### Table: density of states near the Fermi level, maximum shift of a host atom and defect formation energy of point defects in crystals that contain zirconium

This table holds density of states near the Fermi level, maximum shift of a host atom and defect formation energy of 8 point defects in crystals that contain zirconium, each computed with PBEsol using VASP 6.6.1.

```
crystal     crystal structure                                               defect  DOS within 0.4 eV of the Fermi level (states/eV per atom)  max. shift of a host atom (Å)  defect formation energy (eV)
ZrTiN2                 P4/mmm                     B interstitial, cell of 33 atoms                                                       0.37                           0.59                          4.02
Zr3HfCN3                  R3m                         Hf vacancy, cell of 31 atoms                                                       0.23                           0.13                          3.58
ZrHfN2                  P-6m2                     N interstitial, cell of 37 atoms                                                       0.24                           0.66                          2.83
ZrRuP                   P-62m  P vacancy (next to 6 Ru and 3 Zr), cell of 26 atoms                                                       0.48                           0.44                          2.68
Zr2AlC               P6_3/mmc                  Al-on-Zr antisite, cell of 32 atoms                                                       0.41                           0.14                          2.10
ZrHfTi2Si8                 Pm           Si vacancy (site 6 of 8), cell of 23 atoms                                                       0.32                           0.25                          1.41
ZrZn2             cubic Laves                     B interstitial, cell of 25 atoms                                                       0.76                           0.57                          1.29
Zr4HfTiSi4               P4/m                  Ti-on-Zr antisite, cell of 30 atoms                                                       0.78                           0.07                          0.50
```

Where the density of states near the Fermi level is higher, the defect formation energy is lower in most cases. The comparison between the B interstitial in ZrTiN2 and the N interstitial in ZrHfN2 breaks the pattern. The density of states near the Fermi level is 0.37 states/eV per atom for the B interstitial in ZrTiN2 and 0.24 states/eV per atom for the N interstitial in ZrHfN2, but the defect formation energy of the B interstitial in ZrTiN2, 4.02 eV, is higher than the 2.83 eV found for the N interstitial in ZrHfN2. The density of states near the Fermi level ranges from 0.23 states/eV per atom for the Hf vacancy in Zr3HfCN3 to 0.78 states/eV per atom for the Ti-on-Zr antisite in Zr4HfTiSi4.

All defects are taken as neutral. Energies refer to exchange of atoms with the pure elements.